Density and mean nearest-neighbour distance computed for crystals that contain sulfur

Listed below are 10 crystals that contain sulfur with their density and mean nearest-neighbour distance, as calculated with MACE-MPA-0 in MACE.

```
crystal,density (g/cm³),mean nearest-neighbour distance (Å)
Sc2CdS4 (spinel),3.4,2.569
Zr3HfTe2S2O4 (P1),6.9,2.298
MgHg3S4 (P3m1),6.0,2.552
RbBiS2 (R-3m),5.0,3.001
YCu2PS2 (I4/mmm),4.1,2.485
TiS2 (rutile),3.2,2.374
MgAl2S4 (spinel),2.6,2.431
TaSO (Pmn2_1),8.1,2.113
SnPb2S3 (I4/mmm),6.6,2.944
MgCu2SiSe3S (Cm),4.3,2.305
```

Between the density and the mean nearest-neighbour distance, the table revealed no consistent tendency. RbBiS2 showed the largest mean nearest-neighbour distance in the table (3.001 Å), while the smallest mean nearest-neighbour distance, 2.113 Å, was found for TaSO.

Calculations of this kind did not show whether all of these crystals can be made, and some of them exist only on paper.